# Computed effective hole mass and minimum direct gap across crystals of three elements

We report the effective hole mass and minimum direct gap of 16 crystals of three elements, calculated at the vdW-DF-cx level with SIESTA. The crystal structures were relaxed beforehand with PBE. We list the mean atomic mass for reference. It follows from the formula.

\begin{tabular}{lrrrr}
\hline
crystal & structure & mean atomic mass (u) & hole mass (mₑ) & minimum direct gap (eV) \\
\hline
AlB5N6 & P31m & 13.76 & 0.748 & 5.2 \\
Si5GeN8 & Pm & 23.22 & 1.056 & 4.1 \\
Mg4ZnO5 & R-3m & 24.26 & 1.171 & 3.3 \\
ZrTi3O8 & P2/m & 30.23 & 2.182 & 1.9 \\
TiGe3O8 & Immm & 32.81 & 1.500 & 1.4 \\
ScInN2 & R-3m & 46.95 & 0.424 & 1.4 \\
MgZn5O6 & R3 & 37.27 & 0.582 & 1.2 \\
Ga3InN4 & Pc & 47.50 & 0.296 & 1.0 \\
Hf5SnN8 & F-43m & 80.23 & 0.564 & 0.8 \\
Zr3HfS8 & P-4m2 & 59.05 & 0.369 & 0.8 \\
ZnSiN2 & R3m & 30.37 & 0.556 & 0.7 \\
ZrHf3S8 & P-4m2 & 73.60 & 0.370 & 0.6 \\
La4Te3N2 & Pnnm & 107.38 & 0.694 & 0.6 \\
Sc5InN6 & Cmmm & 35.30 & 0.333 & 0.5 \\
Zr3HfSe8 & P-4m2 & 90.33 & 0.276 & 0.4 \\
Si4Ge5Sn & Imm2 & 59.42 & 0.099 & 0.4 \\
\hline
\end{tabular}

As a general tendency, the mean atomic mass is lower in crystals whose minimum direct gap is larger. For Hf5SnN8 and Sc5InN6 the pattern is reversed: Hf5SnN8 leads in minimum direct gap (0.8 eV against 0.5 eV), yet its mean atomic mass is higher (80.23 u against 35.30 u). Likewise, ScInN2 combines a larger minimum direct gap than ZnSiN2 (1.4 eV compared with 0.7 eV) with a mean atomic mass that is higher (46.95 u compared with 30.37 u).